Here we collect the surface energy and mean nearest-neighbour distance of 9 films that contain zinc. Every value was calculated with SevenNet-l3i5, using SevenNet 0.13.0.

| crystal | crystal structure | film | surface energy (J/m²) | mean nearest-neighbour distance (Å) |
|---|---|---|---|---|
| Mg2ZnO3(010) | C2/m | 13.6 Å | 1.71 | 2.0856 |
| TiZnO3(10-11) | R-3 | 16.7 Å | 0.91 | 1.8941 |
| Mg3ZnO4(110) | P4/mmm | 10.6 Å | 0.77 | 2.1203 |
| MgZnF4(100) | Cmmm | 6.7 Å | 0.41 | 1.9840 |
| LiZn(110) | CsCl type | 4.3 Å | 0.40 | 2.6019 |
| ZnS(11-20) | P6_3mc | 3.8 Å | 0.33 | 2.2635 |
| Zn4Te2SeS(010) | Cm | 8.3 Å | 0.25 | 2.4258 |
| Zn2CdHg3Te6(010) | Cm | 6.7 Å | 0.11 | 2.7122 |
| HgZnTe2(11-20) | R3m | 4.5 Å | 0.09 | 2.6591 |

The surface energy and the mean nearest-neighbour distance mostly pull in opposite directions here: a higher surface energy usually comes with a smaller mean nearest-neighbour distance. Not all crystals follow this pattern. The surface energy is higher for Mg2ZnO3(010) (1.71 J/m²) than for TiZnO3(10-11) (0.91 J/m²), whereas the mean nearest-neighbour distance of Mg2ZnO3(010) (2.0856 Å) is larger than that of TiZnO3(10-11) (1.8941 Å).